### Crystals that contain oxygen and their effective electron mass, elastic constant C44 and elastic constant C13

We ran PBEsol calculations in the unnamed code on 9 crystals that contain oxygen, and what you see in the table are the resulting effective electron mass, elastic constant C44 and elastic constant C13.

```
crystal    structure  electron mass (mₑ)  C44 (GPa)  C13 (GPa)
PbSb2O6           R3               1.045      31.55      21.18
Mg2ZrO4        I-42d               0.440      44.41      69.61
Mg2ZnCdO4      P-4m2               0.238      52.44     110.45
Mg2HfTiO6     P4/mmm               0.271      58.45      89.77
LiBiO2          R-3m               0.375      21.28      38.72
GaBiTeO6        P312               0.506      72.24      94.65
AlGaCu2O4      P-3m1               0.547      34.83     103.28
BaInBO3F2      P-62c               0.494      31.81      32.73
Hf2SiGeO8        I-4               1.227      81.25     148.65
```

For effective electron mass, the two ends are Hf2SiGeO8 at 1.227 mₑ and Mg2ZnCdO4 at 0.238 mₑ. Effective electron mass and elastic constant C44 don't seem to be connected in any clear way for these crystals. The 3 crystals that contain magnesium have a mean effective electron mass of 0.316 mₑ, and the rest have one of 0.699 mₑ.